Here are 9 crystals of four elements with their mean nearest-neighbour distances. These values come from SevenNet-l3i5 calculations run in SevenNet. The mean atomic mass is listed for reference. It is fixed by the composition, not computed.

| crystal | structure | mean atomic mass (u) | mean nearest-neighbour distance (Å) |
|---|---|---|---|
| CaMg2CdSe4 | Cm | 64.6 | 2.639 |
| InGeSbS4 | I-4m2 | 62.5 | 2.631 |
| TiTaVSi6 | P2 | 49.8 | 2.523 |
| LiTi4CuS8 | F-43m | 37.0 | 2.338 |
| BaCaZr2O6 | Cmmm | 45.6 | 2.230 |
| RbKGeF6 | P3m1 | 34.6 | 2.087 |
| Sc2ZnPbO6 | P-6m2 | 45.8 | 2.064 |
| SiGeN2O | Cc | 28.9 | 1.705 |
| TaAlSi2O8 | I-4m2 | 32.7 | 1.696 |

In this set, CaMg2CdSe4 has the largest mean nearest-neighbour distance, 2.639 Å, and TaAlSi2O8 the smallest, 1.696 Å. There is a general tendency for the mean atomic mass to be higher when the mean nearest-neighbour distance is larger, but it is a tendency, not a strict rule. Compare LiTi4CuS8 with Sc2ZnPbO6. Although LiTi4CuS8 has the larger mean nearest-neighbour distance, 2.338 Å against 2.064 Å, its mean atomic mass of 37.0 u is lower than that of Sc2ZnPbO6, 45.8 u.